### Table of maximum shift of a host atom and density of states near the Fermi level for point defects in crystals that contain aluminium

Using r2SCAN in the unnamed plane-wave code, we calculate the maximum shift of a host atom and density of states near the Fermi level for each of 8 point defects in crystals that contain aluminium. The table shows the values.

```
crystal   crystal structure                                                defect  max. shift of a host atom (Å)  DOS within 0.4 eV of the Fermi level (states/eV per atom)
Al3In                I4/mmm                      C interstitial, cell of 37 atoms                           0.46                                                      0.391
Al3NiCu2               P2/m  Al vacancy (next to 4 Cu and 4 Ni), cell of 23 atoms                           0.15                                                      0.251
Al2Mo                P4/mmm                   Al-on-Mo antisite, cell of 36 atoms                           0.08                                                      0.362
Al3Ru2               I4/mmm  Al vacancy (next to 6 Al and 8 Ru), cell of 44 atoms                           0.08                                                      0.353
Al3Cu                  C2/m                   Al-on-Cu antisite, cell of 48 atoms                           0.07                                                      0.318
Al5Cu                 P-3m1                          Cu vacancy, cell of 47 atoms                           0.07                                                      0.342
Al5Mo                  R-3c                          Mo vacancy, cell of 35 atoms                           0.07                                                      0.281
Al                 P6_3/mmc            Al vacancy (site 2 of 2), cell of 47 atoms                           0.04                                                      0.357
```

The C interstitial in Al3In has the highest density of states near the Fermi level in the table, 0.391 states/eV per atom, and the Al vacancy in Al3NiCu2 has the lowest density of states near the Fermi level, 0.251 states/eV per atom. For these crystals, the maximum shift of a host atom tells us little about the density of states near the Fermi level: the two show no clear relation. We split the table into the 3 crystals that contain copper and the others. The mean density of states near the Fermi level is 0.304 states/eV per atom for the first group and 0.349 states/eV per atom for the second.